Here we compare 14 crystals of space group Fm-3m that contain oxygen. We calculate their lattice parameter a and band gap with r2SCAN, using the unnamed plane-wave code. The formula fixes the mean atomic mass, so no calculation enters it.

```
crystal     a (Å)  mean atomic mass (u)  band gap (eV)
Sc6In2O    8.9742                  57.3           0.00
Sr2ZrPbO6  8.3656                  57.0           3.24
Ca2ZrHfO6  8.1936                  44.6           4.08
Ba2RuSnO6  8.1550                  59.0           0.00
Ba2MgTeO6  8.1378                  52.3           2.91
ZrHfZn2O6  8.1297                  49.6           0.00
Ba2LiReO6  8.1227                  56.4           2.31
ZrGe2SnO6  8.1152                  45.1           1.91
Ba2ZrGeO6  8.0874                  53.5           4.49
Ba2SiGeO6  7.7031                  47.1           0.82
K2TaAsO6   7.6882                  43.0           2.66
LiOsGe2O6  7.6323                  43.8           0.00
Sr2SiGeO6  7.4570                  37.2           2.09
Ca2SiGeO6  7.3008                  27.7           3.00
```

On the whole, the crystals with the larger lattice parameter a also have the higher mean atomic mass. The tendency fails for Ca2ZrHfO6 against Ba2ZrGeO6: the lattice parameter a of Ca2ZrHfO6 is larger (8.1936 Å versus 8.0874 Å), and still its mean atomic mass is lower (44.6 u versus 53.5 u).

On average, the lattice parameter a is 7.4870 Å for the 3 crystals that contain silicon and 8.1456 Å for the others. Going down the group in Ca2SiGeO6 7.3008 Å, Sr2SiGeO6 7.4570 Å, Ba2SiGeO6 7.7031 Å, the lattice parameter a increases every time.

Calculations of this kind do not tell us whether all of these crystals can be made. Some of them exist only on paper.